Formation energy, elastic constant C13 and Young's modulus for a set of crystals that contain indium

For 10 crystals that contain indium we calculated the formation energy, elastic constant C13 and Young's modulus with PBE, running the unnamed code, and the results are summarised below.

| crystal | formation energy (eV/atom) | C13 (GPa) | Young's modulus (GPa) |
|---|---|---|---|
| Ga2In3N5 (R3m) | −0.0282 | 75.2 | 162.4 |
| GaIn2SbAs2 (P3m1) | −0.1926 | 24.5 | 63.3 |
| GaIn2As2P (P3m1) | −0.2503 | 29.0 | 75.6 |
| GaIn4P5 (R3m) | −0.2585 | 32.9 | 84.9 |
| InAgSe2 (I-42d) | −0.4235 | 39.3 | 38.0 |
| In2CdSe4 (I-4) | −0.5829 | 19.5 | 35.0 |
| ScAl3In2N6 (P3m1) | −0.8096 | 102.0 | 172.9 |
| InCuO2 (P6_3/mmc) | −1.1140 | 93.1 | 98.8 |
| ZnIn2GeO6 (P-6m2) | −1.3973 | 95.3 | 108.7 |
| Sc3InO6 (R-3) | −2.9980 | 107.2 | 191.9 |

Ga2In3N5 has the highest formation energy in the table (−0.0282 eV/atom), and Sc3InO6 the lowest formation energy (−2.9980 eV/atom). In most cases a crystal with a higher elastic constant C13 has a lower formation energy.

The tendency does not hold for Ga2In3N5 against In2CdSe4: the elastic constant C13 is higher for Ga2In3N5 (75.2 GPa against 19.5 GPa), whereas its formation energy is higher (−0.0282 eV/atom against −0.5829 eV/atom). The mean formation energy is −1.8364 eV/atom for the 3 crystals that contain oxygen and −0.3637 eV/atom for the others.